# Computed densities of states near the Fermi level for crystals of space group P4/mmm

Below are 19 crystals of space group P4/mmm. Their densities of states near the Fermi level were calculated with r2SCAN. The program was GPAW. Structure relaxation was done separately, with PBEsol. The mean atomic mass comes from the formula alone. No calculation was needed for it.

```
crystal     DOS within 0.2 eV of the Fermi level (states/eV per atom)  mean atomic mass (u)
Al4CuPt                                                         0.327                  61.1
Al2CoPt                                                         0.257                  77.0
TaWSi2Ge2                                                       0.218                  94.4
CuIr2                                                           1.247                 149.3
WMoSi2Ge2                                                       0.101                  80.2
Ti2RuMo                                                         0.713                  73.2
Al2GaCo3                                                        0.453                  50.1
Ti2CoMo                                                         0.984                  62.7
TiAl                                                            0.774                  37.4
Ti2MnCo                                                         0.376                  52.4
TaAl6W                                                          0.536                  65.8
CoRuSi2                                                         0.427                  54.0
TaSF2                                                           0.454                  62.8
NiRuSi4                                                         0.329                  45.4
AgSn                                                            0.337                 113.3
MnCo7                                                           0.686                  58.4
TaP4                                                            0.388                  61.0
Cs2HgBiCl6                                                      0.196                  88.8
La2GePbO6                                                       0.500                  65.4
```

No crystal in the table has a density of states near the Fermi level above that of CuIr2, which is 1.247 states/eV per atom. No crystal has one below that of WMoSi2Ge2, which is 0.101 states/eV per atom. Sort the crystals by density of states near the Fermi level. The mean atomic mass then follows no clear trend. Split the table into two groups. The 4 crystals that contain titanium have a mean density of states near the Fermi level of 0.712 states/eV per atom. The rest have a mean of 0.430 states/eV per atom.